Computed minimum direct gaps for crystals that contain aluminium

What follows are the calculated minimum direct gaps of 13 crystals that contain aluminium. The method was PBE0@PBE, and the program was GPAW. The atomic positions and cells come from an earlier relaxation with r2SCAN. The mean atomic mass needs no simulation. Each formula determines it.

```
crystal        structure  mean atomic mass (u)  minimum direct gap (eV)
Al4GaAs5              Cm                 55.23                      3.0
CaAl2C2            P-3m1                 23.61                      3.5
Al3Ga5As8             Cm                 64.31                      2.2
AlAs         zinc blende                 50.95                      3.5
AlGa2BN4              Pm                 29.16                      4.5
AlGa3As3P             Cm                 61.49                      2.4
AlIn2P3            I-4m2                 58.26                      2.7
Al2SiGeO7             Cm                 24.24                      6.5
Al4As3P               Cm                 45.46                      3.1
Al2GaSb2As          Imm2                 73.69                      1.9
Cs3AlF6            Fm-3m                 53.97                      9.5
Al3Ga3In2N8           Pm                 39.49                      2.9
AlIn2As3            P3m1                 80.23                      1.5
```

There is a clear tendency here. The mean atomic mass is usually lower when the minimum direct gap is larger. The tendency does not hold for Cs3AlF6 and CaAl2C2. Of the two, Cs3AlF6 has the larger minimum direct gap, at 9.5 eV compared with 3.5 eV. But its mean atomic mass of 53.97 u is higher than the 23.61 u of CaAl2C2. At the top of the minimum direct gap scale sits Cs3AlF6, with 9.5 eV. At the bottom sits AlIn2As3, with 1.5 eV. Crystals that contain arsenic number 7 here. They have a mean minimum direct gap of 2.5 eV, while the others have one of 4.9 eV.